## Results for crystals that contain arsenic: band gaps

Calculations with HSE06 in VASP were carried out for 20 crystals that contain arsenic. The table gives the resulting band gaps. The geometries were taken from an earlier relaxation carried out with r2SCAN. The mean atomic mass requires no calculation of the crystal, as it is fixed by the chemical formula.

```
crystal         structure  mean atomic mass (u)  band gap (eV)
Cd3As2           P4_2/nmc                  97.4            0.0
InAs            NiAs type                  94.9            0.0
Ta2AsP                 Cm                 116.9            0.0
Mo2AsP               Pmm2                  74.4            0.0
GaInSbAs             Pmm2                  95.3            0.2
Sr3BiAs             Pm-3m                 109.4            0.2
Mg2Hg2Ge3PbAs8         C2                  92.1            0.3
CaCuAs             P4/nmm                  59.5            0.4
Zn3As2           P4_2/nmc                  69.2            0.6
Al4B4SbAsP6          Imm2                  33.4            0.7
AlIn4As5            I-4m2                  86.1            0.8
Al5BAs6              P3m1                  49.6            0.9
Al3Ga2In5As10          Pm                  77.2            1.0
In3AsP2              Imm2                  80.2            1.0
AlAs                 Pa-3                  51.0            1.0
Al6Sb3As2P             Cm                  59.0            1.4
AlIn3As2P2             P1                  72.9            1.5
Ga2AsP                R3m                  61.3            1.9
GaAl3As4               Pm                  56.3            2.0
Al2Ga5As4P3           R3m                  56.8            2.0
```

With a mean atomic mass of 59.5 u, CaCuAs is close to Al6Sb3As2P (59.0 u). Their band gaps, however, are clearly different: 0.4 eV for CaCuAs and 1.4 eV for Al6Sb3As2P. There is a general tendency for the band gap to be smaller in crystals with a higher mean atomic mass. Not every pair follows the trend, however. AlIn3As2P2 has a higher mean atomic mass than Al4B4SbAsP6, with 72.9 u compared with 33.4 u, but its band gap of 1.5 eV is larger than the 0.7 eV of Al4B4SbAsP6. Among the crystals in the table, 9 contain aluminium. Their mean band gap is 1.3 eV, while that of the rest is 0.4 eV.